### A table of crystals of space group P3m1 that contain phosphorus with their density and mean nearest-neighbour distance

The table below lists the density and mean nearest-neighbour distance of 12 crystals of space group P3m1 that contain phosphorus, as calculated with PBEsol in VASP 6.6.1.

| crystal | density (g/cm³) | mean nearest-neighbour distance (Å) |
|---|---|---|
| Al6PN5 | 3.098 | 1.932 |
| In8Sb4AsP3 | 5.405 | 2.633 |
| CdSnP2 | 4.800 | 2.503 |
| Al3In3Sb4P2 | 4.692 | 2.568 |
| AlGa5P6 | 3.855 | 2.354 |
| Ta2WMoP4 | 10.714 | 2.473 |
| AlInAsP | 4.265 | 2.436 |
| In6As5P | 5.453 | 2.614 |
| In6SbAs2P3 | 5.244 | 2.587 |
| Al5InP3N3 | 3.404 | 2.077 |
| SrZn2SbP | 5.325 | 2.635 |
| Ga2In4Sb5P | 5.531 | 2.663 |

The highest density in the table belongs to Ta2WMoP4 (10.714 g/cm³), the lowest to Al6PN5 (3.098 g/cm³). On the whole, crystals with a higher density also have a larger mean nearest-neighbour distance. The tendency does not hold in every case. Compare Ta2WMoP4 and SrZn2SbP: the former has the higher density (10.714 g/cm³ against 5.325 g/cm³), but its mean nearest-neighbour distance is smaller (2.473 Å against 2.635 Å).